## Films with (110) faces: density of states near the Fermi level and mean nearest-neighbour distance

We compute the density of states near the Fermi level and mean nearest-neighbour distance of 7 films with (110) faces with PBE, using Quantum ESPRESSO, and collect the results in the table.

| crystal | crystal structure | film | DOS within 0.2 eV of the Fermi level (states/eV per atom) | mean nearest-neighbour distance (Å) |
|---|---|---|---|---|
| Sc2BC2(110) | – | 9 Å, Sc at the surface | 0.32 | 1.774 |
| TiCrN2(110) | P4/mmm | 4.2 Å | 0.44 | 2.032 |
| WMo6(110) | C2/m | 4.3 Å | 1.17 | 2.473 |
| CoTe2(110) | Pa-3 | 6.7 Å | 0.85 | 2.517 |
| ScTaGe4(110) | F222 | 4.5 Å | 0.49 | 2.578 |
| LuSe(110) | rock salt | 4.0 Å | 1.02 | 2.688 |
| Nb(110) | bcc | 9.3 Å | 1.34 | 2.761 |

Nb(110) shows the largest mean nearest-neighbour distance in the table (2.761 Å), while Sc2BC2(110) shows the smallest (1.774 Å). Crystals with a larger mean nearest-neighbour distance mostly have a higher density of states near the Fermi level as well. An exception is ScTaGe4(110), whose mean nearest-neighbour distance of 2.578 Å is larger than that of WMo6(110) (2.473 Å), while its density of states near the Fermi level, 0.49 states/eV per atom, is lower than that of WMo6(110), 1.17 states/eV per atom.